The table below lists the volume per atom and formation energy of 11 crystals that contain dysprosium, calculated with PBE in VASP 6.6.1. Unlike the other columns, the mean atomic mass is derived from the formula alone and was not calculated.

```
crystal        structure  volume per atom (Å³)  formation energy (eV/atom)  mean atomic mass (u)
RbK3Dy2Co           Cmcm                 51.79                        0.54                    84
DyFeSb3         P6_3/mmc                 25.21                       −0.15                   117
Dy9Mn5Cu4           Pmmm                 21.89                        0.03                   111
Dy4Mn2Ga5           P2/m                 20.97                       −0.35                   101
Li2Dy3Ni2           Pbcm                 20.31                       −0.15                    88
Dy3CrBeS7           P6_3                 19.86                       −1.88                    64
Dy3Fe2Si3           Cmcm                 18.23                       −0.66                    85
Dy2Ni3Si5           Ibam                 15.02                       −0.80                    64
Dy2Mn4Ni13Si9       Fmmm                 12.59                       −0.52                    56
DyNi9P2         I4_1/amd                 11.97                       −0.46                    63
DyMnC4              Pbam                  9.22                        0.48                    44
```

- Crystals with a higher mean atomic mass tend to have a larger volume per atom as well, although the relation is not strict.
- The tendency does not hold for Dy4Mn2Ga5 and RbK3Dy2Co: with 101 u the mean atomic mass of Dy4Mn2Ga5 is higher than the 84 u of RbK3Dy2Co, while the volume per atom of Dy4Mn2Ga5, 20.97 Å³, is smaller than that of RbK3Dy2Co, 51.79 Å³.
- Although the mean atomic mass is almost identical for RbK3Dy2Co (84 u) and Dy3Fe2Si3 (85 u), the volume per atom is 51.79 Å³ for the former and 18.23 Å³ for the latter.
- The volume per atom ranges from 9.22 Å³ for DyMnC4 to 51.79 Å³ for RbK3Dy2Co.